In this round I calculated volume per atom, elastic constant C44 and elastic constant C33 for 10 crystals that contain chromium using SevenNet with SevenNet-l3i5, and I list the values here.

| crystal | structure | volume per atom (Å³) | C44 (GPa) | C33 (GPa) |
|---|---|---|---|---|
| Cr3NiBi4 | P-3m1 | 22.98 | 31 | 84.4 |
| Cr2FeRuN | P4/mmm | 10.95 | 19 | 148.7 |
| HfTiCrN3 | P3m1 | 10.02 | 81 | 226.1 |
| Cr2Ga | I4/mmm | 12.61 | 61 | 327.8 |
| Hf2CrN3 | P-3m1 | 10.65 | 120 | 384.0 |
| Ta4CrC5 | R-3m | 10.80 | 171 | 408.4 |
| ZrCrN2 | P4/mmm | 10.94 | 60 | 427.3 |
| TaCrN2 | P-3m1 | 9.69 | 128 | 456.9 |
| V4CrN5 | I4/m | 8.81 | 23 | 527.8 |
| NbCrWN3 | R32 | 10.01 | 54 | 545.7 |

Broadly, a crystal with a higher elastic constant C33 has a smaller volume per atom in these results. The trend fails for ZrCrN2 and HfTiCrN3. ZrCrN2 leads in elastic constant C33, 427.3 GPa to 226.1 GPa, and yet its volume per atom of 10.94 Å³ is larger than the 10.02 Å³ of HfTiCrN3. The volume per atom ranges from 8.81 Å³ for V4CrN5 to 22.98 Å³ for Cr3NiBi4.